**Calculated band gap and formation energy of crystals that contain oxygen**

The table lists the band gap and formation energy of 11 crystals that contain oxygen, calculated with LDA in Quantum ESPRESSO 7.5.

```
crystal       structure  band gap (eV)  formation energy (eV/atom)
La2ScGaO6           R-3          4.456                     -3.4813
Cs2CdSe2O6         R-3m          3.903                     -1.5426
Na3Ta2SbO9        P-3m1          3.248                     -2.5686
VInPb2O6           Amm2          2.125                     -1.9676
NaLaTi2O6          Pmm2          1.964                     -3.4255
SnPbO3             Amm2          1.354                     -1.6919
MgCdSn2O4            Pm          0.486                     -1.6927
LiTa2O5            Cmcm          0.000                     -2.7369
Cr2Cu6BrClO8       P4mm          0.000                     -1.1470
SrRuO3             Cmcm          0.000                     -2.1617
SrLaCuO4           I4mm          0.000                     -2.6056
```

Values of formation energy range from -3.4813 eV/atom for La2ScGaO6 to -1.1470 eV/atom for Cr2Cu6BrClO8. The values of formation energy scatter without a clear dependence on band gap. A mean formation energy of -3.1708 eV/atom holds for the 3 crystals that contain lanthanum, compared with -1.9386 eV/atom for the remaining ones.

Measured band gaps are usually larger than those obtained with LDA.